Gap between filled and empty levels and outward shift of the neighbours of selenium vacancies

We list below the gap between filled and empty levels and outward shift of the neighbours of 11 selenium vacancies. None of these numbers is measured: all come from r2SCAN calculations run in VASP 6.6.1.

| crystal | crystal structure | defect | gap between filled and empty levels (eV) | mean outward shift of neighbours (Å) |
|---|---|---|---|---|
| Ge3SnSe3S | R3m | Se vacancy (site 2 of 3), cell of 31 atoms | 0.00 | -0.1 |
| BaSe3 | P-42_1m | Se vacancy (6-fold site), cell of 31 atoms | 1.07 | -0.7 |
| KPt2Se3 | R-3m | Se vacancy, cell of 23 atoms | 0.15 | -0.1 |
| Pb2TeSe | P4mm | Se vacancy, cell of 31 atoms | 0.00 | 0.0 |
| Cd2SeS | P3m1 | Se vacancy (site 1 of 2), cell of 31 atoms | 1.32 | -0.2 |
| Cd6TeSe5 | Cm | Se vacancy (site 5 of 5), cell of 23 atoms | 1.11 | -0.2 |
| Al2Se3 | Cc | Se vacancy (site 3 of 3), cell of 29 atoms | 2.47 | 0.1 |
| MgZnSe2 | P3m1 | Se vacancy (site 4 of 6), cell of 35 atoms | 1.73 | -0.3 |
| BeSe | zinc blende | Se vacancy, cell of 31 atoms | 2.32 | -0.1 |
| Cd3Se2S | P3m1 | Se vacancy (site 1 of 4), cell of 35 atoms | 1.35 | -0.5 |
| In2Se3 | P6_1 | Se vacancy (site 3 of 3), cell of 29 atoms | 1.53 | -0.1 |

For these crystals, the outward shift of the neighbours does not rise or fall in any regular way with the gap between filled and empty levels.